**Effective hole mass, bulk modulus and mean nearest-neighbour distance across a set of crystals of space group Fm-3m**

The table summarizes r2SCAN results from VASP 6.6.1 for the effective hole mass, bulk modulus and mean nearest-neighbour distance of 7 crystals of space group Fm-3m.

```
crystal     hole mass (mₑ)  bulk modulus (GPa)  mean nearest-neighbour distance (Å)
Cs2PtCl6               3.6                  13                                2.632
Rb2PtCl6               2.8                  16                                2.600
K2PtCl6                2.5                  18                                2.581
Rb2KAsF6               2.1                  40                                2.325
NbAlPb2O6              0.5                 190                                2.104
Cs2AgSbBr6             0.4                  26                                3.037
Li3Sb                  0.3                  34                                2.831
```

- At one end of the range sits NbAlPb2O6, with a bulk modulus of 190 GPa. At the other end is Cs2PtCl6, with 13 GPa.
- There is a general trend for the effective hole mass to be smaller where the bulk modulus is higher.
- Still, there are departures from the trend, such as Rb2KAsF6 and Cs2AgSbBr6. Here Rb2KAsF6 has the higher bulk modulus, at 40 GPa against 26 GPa, while its effective hole mass is larger, at 2.1 mₑ against 0.4 mₑ.
- We see a further exception when comparing NbAlPb2O6 with Li3Sb. The bulk modulus is higher for NbAlPb2O6 than for Li3Sb (190 GPa and 34 GPa), whereas the effective hole mass of NbAlPb2O6, 0.5 mₑ, is larger than the 0.3 mₑ of Li3Sb.